### Exercise: comparing defect formation energy and outward shift of the neighbours across point defects in crystals that contain zinc

Using SevenNet-0 as implemented in SevenNet, the defect formation energy and outward shift of the neighbours were calculated for 9 point defects in crystals that contain zinc. The results are shown below.

| crystal | crystal structure | defect | defect formation energy (eV) | mean outward shift of neighbours (Å) |
|---|---|---|---|---|
| Zn4SiGeO8 | I-4 | O vacancy (next to 1 Si), cell of 41 atoms | 5.3 | -0.177 |
| TiZnO3 | R-3 | O vacancy, cell of 39 atoms | 5.1 | -0.112 |
| MgZn2BeS4 | R3m | Mg vacancy, cell of 31 atoms | 4.8 | -0.123 |
| Mg3ZnO4 | R-3m | Zn vacancy, cell of 31 atoms | 4.7 | 0.082 |
| Mg2ZnCdO4 | R-3m | Zn vacancy, cell of 31 atoms | 4.4 | 0.123 |
| ZnTe | wurtzite | Te vacancy, +1% biaxial strain in the (0001) plane, cell of 35 atoms | 1.7 | 0.018 |
| ZnCd2Te3 | P3m1 | Zn vacancy (site 2 of 2), cell of 35 atoms | 1.6 | -0.078 |
| ZnHgSeS | R3m | S vacancy, cell of 27 atoms | 1.2 | -0.359 |
| TiZn | CsCl type | Ti-on-Zn antisite, cell of 32 atoms | 0.6 | 0.043 |

In this set, no crystal has an outward shift of the neighbours above that of the Zn vacancy in Mg2ZnCdO4 (0.123 Å), and none has one below that of the S vacancy in ZnHgSeS (-0.359 Å). Knowing the outward shift of the neighbours of a crystal here tells us little about its defect formation energy. The defects are neutral, and their energies are for atoms exchanged with the pure elements.